For 10 crystals that contain aluminium, the table gives the density, Poisson's ratio, transverse speed of sound and longitudinal speed of sound as calculated with PET-OMat-S in UPET 0.3.1.

```
crystal      structure  density (g/cm³)  Poisson's ratio  transverse speed of sound (km/s)  longitudinal speed of sound (km/s)
Li2AlGaGe2       F-43m             3.88           0.1890                               3.5                                5.65
AlGa5N6             R3             5.50           0.2263                               4.6                                7.68
TiAl5Co         P4/mmm             3.73           0.2305                               4.3                                7.33
AlGa2SbAs2        P3m1             4.71           0.2451                               2.7                                4.60
Al3GaSbAs3         R3m             4.10           0.2469                               3.0                                5.12
Al3GaSb2As2       Amm2             4.21           0.2521                               2.8                                4.85
Al4Sb3As           R3m             3.99           0.2603                               2.7                                4.79
Al4NiCu2Rh        Pmm2             6.31           0.3406                               2.8                                5.76
Al3Cu3Ru4           Cm             8.44           0.3476                               2.6                                5.46
TiAlRu6           Pmm2            10.03           0.3889                               2.3                                5.38
```

- A higher density generally goes with a higher Poisson's ratio.
- An exception: AlGa5N6, with a higher density than Al4Sb3As (5.50 g/cm³ against 3.99 g/cm³), has a Poisson's ratio of 0.2263, which is lower than the 0.2603 of Al4Sb3As.
- Averaged over the 4 crystals that contain antimony, the density is 4.25 g/cm³. Averaged over the others, it is 6.31 g/cm³.
- Highest value of density: TiAlRu6, 10.03 g/cm³. Lowest value: TiAl5Co, 3.73 g/cm³.